The data cover 16 crystals of the CsCl type. For each one the table gives the mean nearest-neighbour distance, density of states near the Fermi level and maximum zone-centre phonon frequency without LO shift. We calculated them with revPBE, using SIESTA 5.4.2.

| crystal | mean nearest-neighbour distance (Å) | DOS within 0.2 eV of the Fermi level (states/eV per atom) | max. phonon at Γ, no LO shift (cm⁻¹) |
|---|---|---|---|
| TaNb | 2.8842 | 1.516 | 188 |
| ZrRu | 2.8457 | 0.306 | 184 |
| AlAg | 2.8350 | 0.427 | 169 |
| HfRu | 2.8262 | 0.230 | 160 |
| TiPt | 2.7701 | 1.467 | 124 |
| NbV | 2.7607 | 1.907 | 231 |
| IrRu | 2.6859 | 1.730 | 147 |
| TiRu | 2.6846 | 0.266 | 219 |
| GaRu | 2.6446 | 0.973 | 194 |
| TiNi | 2.6221 | 1.426 | 206 |
| AlCu | 2.6147 | 0.356 | 252 |
| AlRh | 2.6109 | 0.296 | 277 |
| AlRu | 2.6102 | 0.830 | 309 |
| RuSi | 2.5548 | 0.131 | 214 |
| AlNi | 2.5202 | 0.439 | 279 |
| AlCo | 2.4840 | 0.463 | 332 |

Among these crystals, the mean nearest-neighbour distance of TaNb is largest, at 2.8842 Å. The mean nearest-neighbour distance of AlCo is smallest, at 2.4840 Å. The table shows a trend. Where the maximum zone-centre phonon frequency without LO shift is higher, the mean nearest-neighbour distance is mostly smaller. TaNb is an exception. Its maximum zone-centre phonon frequency without LO shift is higher than that of TiPt (188 cm⁻¹ against 124 cm⁻¹). Yet its mean nearest-neighbour distance is larger: 2.8842 Å against 2.7701 Å. Replacing one element by the next one down its group does not move the mean nearest-neighbour distance steadily in one direction: TiRu 2.6846 Å, ZrRu 2.8457 Å, HfRu 2.8262 Å.